In this example we look at 6 crystals of space group Pa-3. For each of them the table gives the elastic constant C11 and maximum zone-centre phonon frequency without LO shift, all calculated with r2SCAN using VASP.

```
crystal  C11 (GPa)  max. phonon at Γ, no LO shift (cm⁻¹)
PtSb2       244.89                                   202
PdAs2       254.86                                   267
PtAs2       333.10                                   288
SnO2        384.46                                   656
GeO2        512.00                                   715
SiO2        698.36                                   834
```

If we sort the table by elastic constant C11, SiO2 comes out on top with 698.36 GPa, and PtSb2 sits at the bottom with 244.89 GPa. Ordering the table by elastic constant C11 gives precisely the same sequence of crystals as ordering it by maximum zone-centre phonon frequency without LO shift.

In SiO2 698.36 GPa, GeO2 512.00 GPa, SnO2 384.46 GPa, one element is exchanged for the next heavier member of its group, and each exchange lowers the elastic constant C11. Averaged over the 3 crystals that contain oxygen, the elastic constant C11 is 531.61 GPa. For all the other crystals, the average is 277.62 GPa.